Computed values for sheets that contain gallium: layer spacing and minimum direct gap

The table lists the layer spacing and minimum direct gap of 12 sheets that contain gallium. All values were calculated with PBE+D3(BJ) in the unnamed plane-wave code.

| crystal | form | layer spacing (Å) | minimum direct gap (eV) |
|---|---|---|---|
| Li3AlGa2S6 | 2 layers | 5.0119 | 2.390 |
| GaS | 4 layers | 7.6894 | 1.849 |
| AlGaTe2 | 2 layers | 8.4217 | 1.808 |
| Ga3SeS2 | 2 layers | 7.8041 | 1.807 |
| Ga4In2SeS5 | 2 layers | 7.9416 | 1.547 |
| GaInSeS | 2 layers | 8.0180 | 1.258 |
| GaSe | 4 layers | 7.9767 | 1.178 |
| GaInS2 | 3 layers | 7.8739 | 1.111 |
| GaInSe2 | parallel, Se over Ga | 8.1684 | 1.094 |
| GaInTeS | turned 180°, S over a hollow | 8.0898 | 1.016 |
| GaIn3Se3S | 3 layers | 8.1577 | 0.905 |
| GaInTe2 | 3 layers | 8.5870 | 0.691 |

A tendency is seen between minimum direct gap and layer spacing. Where the minimum direct gap is larger, the layer spacing is mostly smaller. AlGaTe2 is an exception. Its minimum direct gap is larger than that of GaInS2 (1.808 eV against 1.111 eV). Yet its layer spacing, 8.4217 Å, is larger than that of GaInS2, 7.8739 Å.

Of all entries, the minimum direct gap of Li3AlGa2S6 is largest (2.390 eV). That of GaInTe2 is smallest (0.691 eV). The crystals that contain indium number 7. A mean minimum direct gap of 1.089 eV is found for them, against 1.806 eV for the rest.